I run MACE-MPA-0 calculations in MACE 0.3.16 for 11 crystals of space group P4/mmm that contain oxygen, and the table shows the resulting elastic constant C11 and bulk modulus.

| crystal | C11 (GPa) | bulk modulus (GPa) |
|---|---|---|
| CaTa3Pb2O9 | 317.89 | 179.78 |
| SrTi3O6 | 292.86 | 178.36 |
| CaSn2PbO6 | 274.86 | 148.68 |
| CdCoO2 | 267.81 | 163.07 |
| ZnCuO2 | 261.29 | 180.58 |
| Ba2NbFeO6 | 257.10 | 138.16 |
| SrNbSeO2 | 251.23 | 100.11 |
| Ba3ZrPb2O9 | 212.10 | 112.93 |
| RuPbSO2 | 187.75 | 99.43 |
| LiInO | 130.53 | 71.68 |
| NaInO | 86.03 | 61.41 |

The elastic constant C11 and the bulk modulus mostly go together. A higher elastic constant C11 usually comes with a higher bulk modulus. Compare SrTi3O6 with ZnCuO2. The elastic constant C11 is 292.86 GPa for SrTi3O6 and 261.29 GPa for ZnCuO2. The bulk modulus is 178.36 GPa and 180.58 GPa. So SrTi3O6 has the higher elastic constant C11 and yet the lower bulk modulus. CaTa3Pb2O9 has the highest elastic constant C11 in the table, 317.89 GPa, and NaInO the lowest, 86.03 GPa.